### Crystals that contain fluorine: band gap and volume per atom

The table below lists the band gap and volume per atom of 13 crystals that contain fluorine, all calculated with LDA in CP2K.

| crystal | structure | band gap (eV) | volume per atom (Å³) |
|---|---|---|---|
| Cs2ClF | P4/mmm | 4.6 | 33.2 |
| Cu6I3Br2F | P31m | 0.0 | 22.2 |
| InF | rock salt | 0.5 | 19.0 |
| CdSiF6 | P4/mmm | 0.0 | 16.5 |
| PbF2 | fluorite | 4.1 | 16.2 |
| Cs2ZrZn3F12 | R-3m | 3.6 | 16.0 |
| CuSbF4 | Cmmm | 0.0 | 14.2 |
| Al2InF9 | P4/mmm | 4.2 | 13.7 |
| RbNiF3 | cubic perovskite | 1.1 | 12.4 |
| Mg3CdF8 | Cmmm | 4.6 | 11.7 |
| SiPbN2F2 | Cmmm | 0.0 | 11.6 |
| VF2 | rutile | 0.4 | 11.6 |
| TiSiN2F2 | Cmmm | 0.0 | 10.4 |

The volume per atom of Mg3CdF8, 11.7 Å³, is very close to that of SiPbN2F2, 11.6 Å³. Their band gap is not: 4.6 eV for Mg3CdF8 and 0.0 eV for SiPbN2F2. For these crystals, the volume per atom and the band gap appear to vary independently of each other. The 3 crystals that contain silicon have a mean band gap of 0.0 eV. The others average 2.3 eV. As a rule, volumes from LDA are slightly smaller than measured, so the densities it gives are slightly higher than measured.